Calculated shear modulus and electron–phonon coupling constant for crystals of space group Fm-3m

For 8 crystals of space group Fm-3m, the shear modulus and electron–phonon coupling constant were calculated with PBEsol in the unnamed code. The results are listed in the table below.

| crystal | shear modulus (GPa) | electron–phonon coupling λ |
|---|---|---|
| LiAg7 | 37 | 0.151 |
| InPd7 | 55 | 0.243 |
| In2Ni6C | 56 | 0.255 |
| Cu7Pd | 64 | 0.095 |
| TiPd7 | 73 | 0.288 |
| AlPt7 | 78 | 0.416 |
| CuPt7 | 90 | 0.398 |
| TiRh7 | 165 | 0.342 |

As a rule, a larger electron–phonon coupling constant goes with a higher shear modulus, though not in every case. Compare InPd7 (electron–phonon coupling constant 0.243, shear modulus 55 GPa) with Cu7Pd (electron–phonon coupling constant 0.095, shear modulus 64 GPa). The electron–phonon coupling constant is larger for InPd7, but the shear modulus is lower, contrary to the tendency.

The electron–phonon coupling constant ranges from 0.095 for Cu7Pd to 0.416 for AlPt7. Averaged over the 3 crystals that contain palladium, the electron–phonon coupling constant is 0.209, compared with 0.312 for the rest.